**Computed lattice parameter a and density of states near the Fermi level for crystals of space group P3m1**

For each of 15 crystals of space group P3m1, the table gives the lattice parameter a and density of states near the Fermi level, computed with rev-vdW-DF2 using the VASP 6.6.1 code. Whether all of these crystals can be made is a question that calculations of this sort leave open. Some have never existed outside a computer.

```
crystal      a (Å)  DOS within 0.2 eV of the Fermi level (states/eV per atom)
Hg2SnTeSe2   4.214                                                       0.27
PtWSnTe6     3.959                                                       0.62
TaPt2Te3Se3  3.811                                                       0.47
PtTeS        3.770                                                       0.42
Sn2SeS3      3.731                                                       0.39
TiMoTe3Se    3.570                                                       0.37
ZrWTe2Se2    3.567                                                       0.44
AlBAs2       3.540                                                       0.31
GeSeS        3.528                                                       0.23
Si2GeC       3.521                                                       0.15
TaNbTe2S2    3.495                                                       1.07
NbMoTe2Se2   3.492                                                       0.58
MoSnS4       3.473                                                       0.23
ReSnTe3S     3.300                                                       0.63
HfSi3SnC3    3.158                                                       0.34
```

There is no obvious pattern linking the density of states near the Fermi level to the lattice parameter a in this set.